Table of band gap and effective electron mass for crystals of space group R-3c that contain oxygen

This table reports the band gap and effective electron mass of 15 crystals of space group R-3c that contain oxygen, calculated with r2SCAN using VASP. All crystal structures were relaxed beforehand with PBEsol. The mean atomic mass is not a calculated result but follows directly from the chemical formula.

| crystal | mean atomic mass (u) | band gap (eV) | electron mass (mₑ) |
|---|---|---|---|
| NbCuO3 | 40.9 | 0.4 | 0.532 |
| PtPb4O6 | 101.8 | 0.6 | 0.397 |
| ZrPb4O6 | 92.4 | 1.8 | 0.567 |
| AlInO3 | 38.0 | 2.8 | 0.307 |
| AlBiO3 | 56.8 | 3.0 | 0.436 |
| ZnSiO3 | 28.3 | 3.1 | 0.334 |
| Sr3LiAsO6 | 40.1 | 3.6 | 0.482 |
| LuYO3 | 62.4 | 3.7 | 0.492 |
| AlGaO3 | 28.9 | 3.8 | 0.342 |
| ZnCO3 | 25.1 | 4.4 | 0.695 |
| YScO3 | 36.4 | 4.4 | 0.724 |
| LaAlO3 | 42.8 | 4.6 | 0.795 |
| GaBO3 | 25.7 | 5.0 | 0.564 |
| CaCO3 | 20.0 | 5.7 | 1.902 |
| YAlO3 | 32.8 | 5.7 | 1.017 |

In most cases, a larger effective electron mass goes together with a larger band gap. An exception is ZrPb4O6: its effective electron mass (0.567 mₑ) is larger than that of AlGaO3 (0.342 mₑ), yet its band gap, 1.8 eV, is smaller than that of AlGaO3 (3.8 eV). The tendency is also broken by NbCuO3 and ZnSiO3, since NbCuO3, despite its larger effective electron mass (0.532 mₑ, compared with 0.334 mₑ for ZnSiO3), has a band gap of 0.4 eV, which is smaller than the 3.1 eV of ZnSiO3. The crystals ZrPb4O6 and GaBO3 have almost the same effective electron mass, 0.567 mₑ and 0.564 mₑ, but clearly different values of band gap, 1.8 eV and 5.0 eV.